The outward shift of the neighbours and maximum shift of a host atom of point defects in crystals that contain antimony from calculation

For 8 point defects in crystals that contain antimony, the table gives the outward shift of the neighbours and maximum shift of a host atom as calculated with PBEsol in VASP.

| crystal | crystal structure | defect | mean outward shift of neighbours (Å) | max. shift of a host atom (Å) |
|---|---|---|---|---|
| Sb4Te3Se3 | C2/m | Te-on-Sb antisite (next to 2 Se and 4 Te), cell of 30 atoms | 0.032 | 0.113 |
| AlGaInSb2As | Pm | Sb-on-Ga antisite (site 1 of 2), cell of 24 atoms | 0.232 | 0.403 |
| CoRuSi2Sb2 | R3m | Ru-on-Sb antisite (next to 1 Co, 3 Ru and 6 Si), cell of 24 atoms | −0.111 | 0.220 |
| VCoSb | half-Heusler | Sb vacancy, cell of 23 atoms | −0.110 | 0.167 |
| Al3Ga2Sb4As | R3m | Sb vacancy (site 2 of 4), cell of 29 atoms | −0.525 | 0.894 |
| Al2Ga3InSb6 | P3m1 | Sb vacancy (next to 1 Al and 3 Ga), cell of 35 atoms | −0.506 | 0.723 |
| In5Sb3As2 | R3m | In vacancy (site 5 of 5), cell of 29 atoms | −0.651 | 2.338 |
| Sb2TeSeS | – | Se vacancy, sheet, cell of 34 atoms | −0.170 | 0.405 |

A larger maximum shift of a host atom mostly goes with a smaller outward shift of the neighbours. The Sb-on-Ga antisite in AlGaInSb2As runs against this tendency: its maximum shift of a host atom is larger than that of the Sb vacancy in VCoSb (0.403 Å vs. 0.167 Å), but its outward shift of the neighbours is larger (0.232 Å vs. −0.110 Å). Nearly equal maximum shift of a host atom does not imply similar outward shift of the neighbours: the Sb-on-Ga antisite in AlGaInSb2As and the Se vacancy in Sb2TeSeS have 0.403 Å and 0.405 Å, but 0.232 Å and −0.170 Å. Of all entries, the Sb-on-Ga antisite in AlGaInSb2As has the largest outward shift of the neighbours and the In vacancy in In5Sb3As2 the smallest outward shift of the neighbours, with 0.232 Å and −0.651 Å.